Calculated with PET-OMAD-S in UPET, the formation energy and density of 12 crystals that contain gallium are summarized in the following table.

```
crystal,formation energy (eV/atom),density (g/cm³)
Ga3In5Te8 (C2),-0.2258,6.4
Al6GaSbN8 (Pm),-0.9955,4.3
Ga3AsP2 (I-4m2),-0.3672,4.6
RbGaCuAs2 (P-4m2),-0.1967,4.8
Sc4AlGa3N8 (Pm),-1.2568,4.4
Ga5BAs2N4 (P3m1),-0.2970,5.9
GaSbAs2 (Pm),0.0079,5.3
Ga5InN6 (P-3m1),-0.0903,7.6
GaAuNCl (R3m),0.0859,8.6
AlGaIn8As4P6 (P1),-0.2347,4.9
Al2Ga3P5 (Cm),-0.4666,3.4
GaIn5As6 (Pm),-0.2057,5.5
```

Among the crystals listed, the highest density is found for GaAuNCl, at 8.6 g/cm³, while Al2Ga3P5 has the lowest, at 3.4 g/cm³. Crystals with a higher density tend to have a higher formation energy as well. Exceptions do occur. Ga5BAs2N4 has a higher density than RbGaCuAs2 (5.9 g/cm³ against 4.8 g/cm³), yet its formation energy is lower (-0.2970 eV/atom against -0.1967 eV/atom). Likewise, Ga3In5Te8 shows a higher density than GaSbAs2 (6.4 g/cm³ and 5.3 g/cm³, respectively) but a formation energy that is lower (-0.2258 eV/atom against 0.0079 eV/atom). The 4 crystals that contain aluminium have a mean density of 4.2 g/cm³, compared with 6.1 g/cm³ for the rest.